For 8 crystals of space group I-4m2 we calculated the band gaps with evGW0@r2SCAN, using VASP, and the results are collected in the following table. The crystal structures had been relaxed with HSE06 before these calculations. The mean atomic mass in the table is not a result of the calculations. It follows directly from the formula.

| crystal | mean atomic mass (u) | band gap (eV) |
|---|---|---|
| ZrSiGeSnO8 | 36.6 | 5.582 |
| SiGeSn2O8 | 38.8 | 4.466 |
| Al2CuAsS2 | 42.8 | 1.786 |
| Al2CuAsSe2 | 58.4 | 1.592 |
| Be2Cd3Se4S | 70.3 | 2.166 |
| Ga2In3P5 | 63.9 | 1.797 |
| Al2CuAsTe2 | 74.6 | 1.545 |
| Zr2SiGeO8 | 34.3 | 7.292 |

Of the crystals in the table, Zr2SiGeO8 has the largest band gap, at 7.292 eV, and Al2CuAsTe2 has the smallest band gap, at 1.545 eV. As a rule of thumb for this table, the mean atomic mass is lower in crystals whose band gap is larger. Not every pair fits. Be2Cd3Se4S has a band gap of 2.166 eV and Al2CuAsS2 one of 1.786 eV, so the band gap of Be2Cd3Se4S is larger, but the mean atomic mass of Be2Cd3Se4S is higher: 70.3 u, compared with 42.8 u for Al2CuAsS2.